Survey of maximum atomic spin moment, density of states near the Fermi level and work function across films that contain palladium

The table below gives the maximum atomic spin moment, density of states near the Fermi level and work function of 8 films that contain palladium, calculated with LDA in SIESTA. Prior to these calculations, all structures had been relaxed using PBEsol.

| crystal | crystal structure | film | max. spin moment of an atom (μB) | DOS within 0.2 eV of the Fermi level (states/eV per atom) | work function (eV) |
|---|---|---|---|---|---|
| NiPd(10-10) | P-3m1 | 9.2 Å | 0.8 | 1.71 | 5.3 |
| Ni5Pd2(100) | C2/m | 8.0 Å | 0.8 | 1.83 | 4.7 |
| NiPdPt(0001) | – | 13 Å, Pd at the surface | 0.9 | 1.72 | 5.4 |
| Co4Pd2Pt(100) | – | 10 Å, Pt at the surface | 1.9 | 1.13 | 5.3 |
| Co2PdPt(001) | – | 9 Å, Pd at the surface | 1.9 | 1.36 | 5.0 |
| CrCo2Pd3O6(010) | C2/m | 12.8 Å | 2.4 | 0.54 | 4.8 |
| Fe3CoNiPd(010) | Amm2 | 7.3 Å | 3.0 | 1.07 | 4.6 |
| MnPdTe2(10-10) | P-3m1 | 10.7 Å | 3.7 | 0.56 | 5.0 |

The density of states near the Fermi level ranges from 0.54 states/eV per atom for CrCo2Pd3O6(010) up to 1.83 states/eV per atom for Ni5Pd2(100). On balance, a larger maximum atomic spin moment goes with a lower density of states near the Fermi level in this set. One departure from the trend involves NiPdPt(0001) and NiPd(10-10). The maximum atomic spin moment is 0.9 μB for NiPdPt(0001) and 0.8 μB for NiPd(10-10), whereas the density of states near the Fermi level is 1.72 states/eV per atom and 1.71 states/eV per atom respectively, so the density of states near the Fermi level of NiPdPt(0001) is higher despite its larger maximum atomic spin moment. If the table is divided according to whether the crystals contain nickel, the 4 that do have a mean density of states near the Fermi level of 1.58 states/eV per atom and the rest 0.90 states/eV per atom.